Listed below are 10 sheets that contain sulfur with their energy above the bulk and ionisation energy, all calculated in VASP with HSE06+D3.

```
crystal,form,energy above the bulk (J/m²),ionisation energy (eV)
ZrS3,2 layers,0.263,6.6
InSbS,2 layers,0.221,5.6
SiS2,single layer,0.250,7.0
SbS2,4 layers,0.403,5.1
SiS,2 layers,0.183,5.4
V2Pd3S8,2 layers,0.283,7.4
WMoS4,single layer,0.350,6.2
InS,3 layers,0.199,6.5
PdPt3S8,2 layers,0.315,6.6
SnS2,single layer,0.209,7.4
```

The energy above the bulk ranges from 0.183 J/m² for SiS to 0.403 J/m² for SbS2. Sorting the table by energy above the bulk leaves the ionisation energy without a clear pattern.